7 crystals of space group P3m1. Columns: band gaps. Values calculated with HSEsol, run in the unnamed code. Relaxation was done separately, with PBEsol. The mean atomic mass needs no calculation and is given from the formula.

| crystal | band gap (eV) | mean atomic mass (u) |
|---|---|---|
| Cd4Hg2SeS5 | 1.072 | 90.84 |
| YAgTeO | 0.000 | 85.09 |
| ZnCdO2 | 1.382 | 52.45 |
| Al2SbP | 0.866 | 51.67 |
| LaY2AlO6 | 4.609 | 43.97 |
| Y3AlN4 | 2.609 | 43.72 |
| NaLiO2 | 3.950 | 15.48 |

Of all entries, LaY2AlO6 has the largest band gap and YAgTeO the smallest (4.609 eV and 0.000 eV). Crystals with a higher mean atomic mass mostly have a smaller band gap. Cd4Hg2SeS5 vs YAgTeO: the mean atomic mass of Cd4Hg2SeS5 is higher (90.84 u vs 85.09 u), its band gap larger (1.072 eV vs 0.000 eV). Contrary to the trend. Mean atomic mass is almost the same for LaY2AlO6 and Y3AlN4, 43.97 u and 43.72 u. Band gap differs clearly: 4.609 eV and 2.609 eV.